# Crystals of space group C222 compared by density of states near the Fermi level and volume per atom

The following table gives density of states near the Fermi level and volume per atom for each of 8 crystals of space group C222, as calculated at the PBEsol level in VASP.

```
crystal     DOS within 0.2 eV of the Fermi level (states/eV per atom)  volume per atom (Å³)
NbAl6Mo2                                                          0.8                 15.57
Ta3Al4Ni2                                                         0.8                 15.16
Ti2Al4W3                                                          0.8                 15.50
V2Zn5Al                                                           0.7                 14.22
AlSi2S6                                                           0.7                 27.32
In4AuPdSb4                                                        0.5                 24.34
TaW2Ge6                                                           0.4                 15.23
Ti2WGe6                                                           0.3                 15.20
```

The largest volume per atom in the table belongs to AlSi2S6, at 27.32 Å³, and the smallest to V2Zn5Al, at 14.22 Å³. The density of states near the Fermi level does not follow the volume per atom in any evident way for this set of crystals. Although Ta3Al4Ni2 and TaW2Ge6 are very close in volume per atom, at 15.16 Å³ and 15.23 Å³, their values of the density of states near the Fermi level, 0.8 states/eV per atom and 0.4 states/eV per atom, are clearly apart.